**Table of minimum direct gaps for crystals that contain chlorine**

For 6 crystals that contain chlorine I ran GLLB-SC calculations in GPAW to get the minimum direct gaps. The values are in the table. The crystal structures had been relaxed with PBE+D3(BJ) before these calculations. The mean atomic mass is not a result of the calculations. It follows from the formula.

| crystal | structure | mean atomic mass (u) | minimum direct gap (eV) |
|---|---|---|---|
| Hf2PS2Cl | Pm | 81 | 1.0 |
| PdPtCl4 | Pc | 74 | 2.0 |
| ScAuCl4 | C2/m | 64 | 3.2 |
| HfCl4 | P2/c | 64 | 6.3 |
| ZrHfCl4F4 | P2 | 49 | 6.7 |
| YCl3 | C2/m | 49 | 8.0 |

I see a tendency for the mean atomic mass to be lower where the minimum direct gap is larger. The minimum direct gap of YCl3, 8.0 eV, is the largest minimum direct gap here, while that of Hf2PS2Cl, 1.0 eV, is the smallest minimum direct gap.